**A look at Young's modulus and longitudinal speed of sound in crystals that contain tantalum**

The table below lists the Young's modulus and longitudinal speed of sound of 20 crystals that contain tantalum, all calculated with SevenNet-0 in SevenNet.

```
crystal               Young's modulus (GPa)  longitudinal speed of sound (km/s)
TaNb5N6 (Imm2)                       395.17                               7.589
TaN (I4_1md)                         387.73                               6.014
TaMoN2 (P-3m1)                       358.53                               6.738
Zr2TaNbN4 (Pmm2)                     283.16                               6.931
TaNbAl2O8 (Immm)                     264.69                               7.604
HfTa2Nb4N7 (C2/m)                    260.95                               6.358
Na4Ta3SbO12 (P-1)                    213.15                               6.033
CaTa2O6 (P4_2/mnm)                   185.61                               6.117
TaV2Co6Ni3 (R-3m)                    169.86                               5.561
TaInO4 (P2/c)                        160.96                               5.539
HfTaO4 (P2_1/c)                      159.98                               5.438
La2TaSbO8 (Cm)                       155.04                               5.388
HfTaNb2O8 (Pmmm)                     153.70                               6.108
LuTaO4 (Pc)                          149.37                               4.673
ZrTaC (R3m)                          143.85                               5.082
Ti2Ta2NbIr5 (P4/mmm)                 118.31                               4.412
Ta3Mo2 (R-3m)                         98.37                               4.413
TaW3Mo2 (Amm2)                        95.13                               4.532
TiTaAl2 (Pmmm)                        72.08                               4.984
ZrTaMo (Cmmm)                         49.99                               3.999
```

Looking at Young's modulus alone, TaNb5N6 leads with 395.17 GPa, and ZrTaMo trails with 49.99 GPa. Where the Young's modulus is higher, the longitudinal speed of sound is mostly higher too. The tendency has exceptions, among them TaN and HfTa2Nb4N7. Although the Young's modulus of TaN is higher, at 387.73 GPa against 260.95 GPa, its longitudinal speed of sound is lower: 6.014 km/s against 6.358 km/s. Likewise, the Young's modulus of TaV2Co6Ni3 is higher than that of HfTaNb2O8, 169.86 GPa compared with 153.70 GPa, and still its longitudinal speed of sound is lower: 5.561 km/s for TaV2Co6Ni3, 6.108 km/s for HfTaNb2O8. Take TaNb5N6 and TaN. Their Young's moduli almost coincide at 395.17 GPa and 387.73 GPa, but their longitudinal speeds of sound, 7.589 km/s and 6.014 km/s, are clearly apart. Split the table in two. The 5 crystals that contain nitrogen average 337.11 GPa in Young's modulus, the remainder 146.01 GPa.